# Calculated volume per atom and density of crystals of space group P6_3mc that contain oxygen

Here are the volume per atom and density I calculated for 8 crystals of space group P6_3mc that contain oxygen, using PET-OMat-S as implemented in UPET. Unlike the other columns, the mean atomic mass was not calculated but simply taken from the formula.

```
crystal   volume per atom (Å³)  density (g/cm³)  mean atomic mass (u)
LiCoO2                   8.208             4.95                    24
CaHClO                  16.418             2.34                    23
La4MgS6O                22.480             4.85                    66
Li6MnO4                  9.738             2.49                    15
La4NiS6O                21.874             5.20                    69
CdHClO                  16.032             4.27                    41
VAlO4                   21.794             1.80                    24
Mg2CdO3                 13.762             4.20                    35
```

The density follows the mean atomic mass fairly well, in the sense that crystals whose mean atomic mass is higher mostly have a higher density too. Not every pair fits, though. CdHClO has a mean atomic mass of 41 u and LiCoO2 one of 24 u, so CdHClO is the one with the higher mean atomic mass, and still its density of 4.27 g/cm³ is lower than the 4.95 g/cm³ of LiCoO2. You might expect CdHClO to be denser than LiCoO2, given its heavier atoms. It is less dense because those atoms take up more room, 16.032 Å³ per atom against 8.208 Å³. As density is the mean atomic mass divided by the volume per atom, the volume difference outweighs the mass difference. VAlO4 is likewise out of line when set next to Li6MnO4. It has the higher mean atomic mass of the two (24 u, against 15 u for Li6MnO4), while its density of 1.80 g/cm³ is lower than the 2.49 g/cm³ found for Li6MnO4. VAlO4 is the less dense of the two even though its atoms are heavier, because they take up more room, 21.794 Å³ per atom against 9.738 Å³ for Li6MnO4. Since density is the mean atomic mass divided by the volume per atom, this accounts for it entirely. The highest density belongs to La4NiS6O and the lowest density belongs to VAlO4, with values of 5.20 g/cm³ and 1.80 g/cm³.